For 10 crystals of four elements, the effective electron mass and minimum direct gap given below were calculated at the LMBJ level using VASP 6.6.1. The structures used here are those obtained from an earlier relaxation with r2SCAN. The mean atomic mass requires no calculation beyond the formula and is given for reference.

| crystal | mean atomic mass (u) | electron mass (mₑ) | minimum direct gap (eV) |
|---|---|---|---|
| BaHfP2O8 (P-3m1) | 42.15 | 0.913 | 6.572 |
| BaHfAs2O8 (P-3m1) | 49.47 | 0.631 | 5.997 |
| HfSi2SnO8 (Cmmm) | 40.11 | 0.463 | 4.672 |
| Li2GaInS4 (I-42m) | 40.83 | 0.340 | 3.375 |
| Si2SnPbO8 (Cmmm) | 42.51 | 0.315 | 2.575 |
| LiTaCu2Te4 (P-42m) | 103.17 | 1.056 | 1.559 |
| BaSrZnP2 (Cmc2_1) | 70.46 | 0.390 | 1.479 |
| BaSrHgP2 (Cmc2_1) | 97.50 | 0.278 | 1.022 |
| MgCu2GeTe4 (I-42m) | 91.80 | 0.348 | 0.538 |
| GaInAu2S4 (I-42m) | 88.34 | 0.119 | 0.461 |

The table shows mean atomic mass and minimum direct gap moving in opposite directions: where the mean atomic mass is higher, the minimum direct gap is mostly smaller. LiTaCu2Te4 and GaInAu2S4 run against this tendency. The mean atomic mass of LiTaCu2Te4 is higher (103.17 u against 88.34 u), yet its minimum direct gap is larger (1.559 eV against 0.461 eV).